**Computed formation energy, volume per atom and density, crystals that contain germanium**

Here we list 18 crystals that contain germanium together with their formation energy, volume per atom and density. The values are results of PBEsol calculations that we run in VASP. Unlike the other values, the mean atomic mass follows directly from the formula.

| crystal | structure | formation energy (eV/atom) | mean atomic mass (u) | volume per atom (Å³) | density (g/cm³) |
|---|---|---|---|---|---|
| Ge3TeSeS | I4mm | -0.157 | 76 | 22.6 | 5.58 |
| ZrGe5Pb4 | I-4 | 0.346 | 128 | 31.0 | 6.87 |
| Si2GeC | I2_12_12_1 | 0.222 | 35 | 15.2 | 3.84 |
| Ge4SeS3 | R-3m | -0.260 | 58 | 19.6 | 4.93 |
| IrMoGe | P4/nmm | -0.066 | 120 | 15.4 | 12.97 |
| Ge2Sn2Se3S5 | Cm | -0.288 | 65 | 22.3 | 4.83 |
| Mg3ZnGe4Te12 | Pm | -0.204 | 98 | 28.8 | 5.64 |
| GePbC2 | P3m1 | 1.030 | 76 | 15.1 | 8.35 |
| GeSn2Pb | Pmm2 | 0.147 | 129 | 33.2 | 6.47 |
| SiGeCO6 | P2 | -1.766 | 23 | 12.2 | 3.15 |
| Ge9Sn4Pb3 | P3m1 | 0.189 | 109 | 28.8 | 6.31 |
| SiGeSnPb2C3 | Pmm2 | 0.893 | 84 | 18.1 | 7.69 |
| Si7Ge3PbC5 | Pm | 0.253 | 43 | 14.4 | 4.91 |
| GePb | P-3m1 | 0.282 | 140 | 31.5 | 7.37 |
| Ti2Ni2SiGe | Pmn2_1 | -0.830 | 52 | 13.2 | 6.60 |
| Si2GeSn2Pb | P3m1 | 0.208 | 96 | 28.4 | 5.60 |
| Sc2Ge2O7 | C2/m | -2.640 | 32 | 12.4 | 4.21 |
| Si2Ge3 | R3m | 0.013 | 55 | 21.6 | 4.22 |

The volume per atom ranges from 12.2 Å³ for SiGeCO6 to 33.2 Å³ for GeSn2Pb. In most cases, a higher mean atomic mass goes together with a larger volume per atom.

One departure is seen for IrMoGe, whose mean atomic mass of 120 u is higher than the 76 u of Ge3TeSeS, while its volume per atom of 15.4 Å³ is smaller than the 22.6 Å³ of Ge3TeSeS. The tendency also fails for GePbC2 and Si2Ge3. GePbC2 reaches a higher mean atomic mass than Si2Ge3, 76 u against 55 u, and still ends up with a smaller volume per atom: 15.1 Å³ compared with 21.6 Å³. The 5 crystals that contain carbon have a mean volume per atom of 15.0 Å³, the others one of 23.8 Å³.